Here 11 films that contain gold appear with their surface energy, mean nearest-neighbour distance and work function, each computed with PBE using VASP.

| crystal | crystal structure | film | surface energy (J/m²) | mean nearest-neighbour distance (Å) | work function (eV) |
|---|---|---|---|---|---|
| CuAu(110) | P4/mmm | 10.1 Å | 1.089 | 2.708 | 4.798 |
| Cu3AuSn4(10-10) | P-3m1 | 11.0 Å | 0.680 | 2.628 | 4.310 |
| AgAu4(10-11) | R-3m | 10.1 Å | 0.840 | 2.854 | 4.964 |
| AgAu(10-10) | R-3m | 5.9 Å | 0.854 | 2.844 | 4.760 |
| LiAuO(100) | I4/mmm | 4.6 Å | 1.482 | 1.942 | 5.327 |
| AuSn(10-10) | NiAs type | 7.6 Å | 0.535 | 2.832 | 4.138 |
| Li2Au3Sn(010) | C2/m | 6.3 Å | 0.620 | 2.747 | 3.780 |
| SrAu2(11-20) | P6/mmm | 12.0 Å | 0.687 | 2.947 | 3.532 |
| Cu2Au(11-20) | CdI2 type | 5.6 Å | 1.112 | 2.501 | 4.654 |
| AlAu(010) | P2_1/m | 5.2 Å | 0.949 | 2.552 | 4.269 |
| CoAuSi4(11-20) | R-3m | 5.9 Å | 1.052 | 2.312 | 4.822 |

LiAuO(100) shows the smallest mean nearest-neighbour distance, 1.942 Å, and SrAu2(11-20) the largest, 2.947 Å. A larger mean nearest-neighbour distance tends to go with a lower surface energy. AgAu4(10-11) and Li2Au3Sn(010) go against this tendency: AgAu4(10-11) has the larger mean nearest-neighbour distance (2.854 Å against 2.747 Å), yet its surface energy is higher (0.840 J/m² against 0.620 J/m²). AgAu(10-10) and Cu3AuSn4(10-10) also break the tendency: AgAu(10-10) has the larger mean nearest-neighbour distance (2.844 Å against 2.628 Å), yet its surface energy is higher than that of Cu3AuSn4(10-10) (0.854 J/m² against 0.680 J/m²). Nearly equal mean nearest-neighbour distances, 2.708 Å for CuAu(110) and 2.747 Å for Li2Au3Sn(010), come with surface energies that differ clearly, 1.089 J/m² and 0.620 J/m².